Calculated formation energy, mean nearest-neighbour distance and density of crystals of three elements

For 16 crystals of three elements, formation energy, mean nearest-neighbour distance and density were computed. The method was PET-OMat-S, and the program was UPET. The table shows the results.

| crystal | formation energy (eV/atom) | mean nearest-neighbour distance (Å) | density (g/cm³) |
|---|---|---|---|
| CsTiCl3 (P6_3/mmc) | -1.8725 | 2.754 | 3.301 |
| Si3Ge5C2 (Cm) | 0.3433 | 2.090 | 4.493 |
| LaB5P (P4mm) | -0.2426 | 1.875 | 4.503 |
| GaInAs2 (R3m) | -0.2557 | 2.541 | 5.184 |
| Pd4SeS7 (R3) | -0.2258 | 2.229 | 5.617 |
| Hf3SnS8 (P-4m2) | -1.0317 | 2.511 | 5.935 |
| ZnSnN2 (Pm) | 0.0301 | 2.059 | 6.286 |
| HfVSe4 (Cmmm) | -0.8251 | 2.539 | 6.336 |
| YNiGe3 (Cmmm) | -0.5848 | 2.479 | 6.656 |
| HfTiSi2 (Pmm2) | -0.4892 | 2.584 | 7.037 |
| Bi2SbS3 (P-3m1) | -0.0485 | 2.933 | 7.131 |
| Nb4CoP (P4/mcc) | -0.4473 | 2.581 | 8.055 |
| AuSn2Sb2 (C222) | 0.0193 | 2.946 | 8.416 |
| EuPd2As2 (P4/mmm) | -0.7808 | 2.714 | 8.652 |
| LuNi2Ge2 (I4/mmm) | -0.6355 | 2.493 | 9.242 |
| AgAu3Pt (P1) | -0.0227 | 2.860 | 17.123 |

The formation energy and the mean nearest-neighbour distance show no clear relation in this table. The formation energy is highest for Si3Ge5C2 (0.3433 eV/atom) and lowest for CsTiCl3 (-1.8725 eV/atom).